**Crystals of space group Pm that contain tin, formation energies**

I ran r2SCAN calculations in GPAW 26.7.0 on 7 crystals of space group Pm that contain tin to get their formation energies. The table gives the results. I did not calculate the mean atomic mass. It comes from the chemical formula alone.

| crystal | mean atomic mass (u) | formation energy (eV/atom) |
|---|---|---|
| GeSn5N8 | 56 | 0.1675 |
| Si3Ge2SnC2 | 47 | 0.2623 |
| Co3PtSi2Sn2 | 83 | -0.0992 |
| Sn2BiSb3Te8 | 131 | -0.0553 |
| Ni2Pd4GeSn2 | 95 | -0.3481 |
| SiGe10Sn | 73 | 0.0299 |
| InCu3Ag2Sn2 | 95 | 0.0978 |

Si3Ge2SnC2 has the highest formation energy in the table, 0.2623 eV/atom, and Ni2Pd4GeSn2 the lowest, -0.3481 eV/atom. On the whole, the formation energy is lower where the mean atomic mass is higher. Compare Sn2BiSb3Te8 with Ni2Pd4GeSn2: the first has the higher mean atomic mass (131 u against 95 u) and still the higher formation energy (-0.0553 eV/atom against -0.3481 eV/atom).